### Crystals that contain yttrium compared by density, mean nearest-neighbour distance and band gap

The table lists the density, mean nearest-neighbour distance and band gap of 7 crystals that contain yttrium. All values were calculated with PBE in SIESTA.

```json
[
  {"crystal": "Y2AlGaO6 (P-6m2)", "density (g/cm³)": 4.935, "mean nearest-neighbour distance (Å)": 1.9867, "band gap (eV)": 2.699},
  {"crystal": "YInAu2 (Heusler)", "density (g/cm³)": 11.584, "mean nearest-neighbour distance (Å)": 3.0301, "band gap (eV)": 0.000},
  {"crystal": "YF3 (P-3m1)", "density (g/cm³)": 4.018, "mean nearest-neighbour distance (Å)": 2.2683, "band gap (eV)": 7.550},
  {"crystal": "YZrHf2 (Pmm2)", "density (g/cm³)": 9.072, "mean nearest-neighbour distance (Å)": 3.1884, "band gap (eV)": 0.000},
  {"crystal": "YGaN2 (P-4m2)", "density (g/cm³)": 5.118, "mean nearest-neighbour distance (Å)": 2.1021, "band gap (eV)": 0.361},
  {"crystal": "YScP2O8 (I-4m2)", "density (g/cm³)": 3.894, "mean nearest-neighbour distance (Å)": 1.6796, "band gap (eV)": 4.109},
  {"crystal": "Y2ScAlN4 (P2/m)", "density (g/cm³)": 5.088, "mean nearest-neighbour distance (Å)": 2.2695, "band gap (eV)": 0.281}
]
```

In most cases, a larger band gap goes with a lower density. YF3 and YScP2O8 go against this trend. The band gap of YF3 is larger (7.550 eV against 4.109 eV). Yet its density is higher: 4.018 g/cm³ against 3.894 g/cm³. The density ranges from 3.894 g/cm³ for YScP2O8 to 11.584 g/cm³ for YInAu2.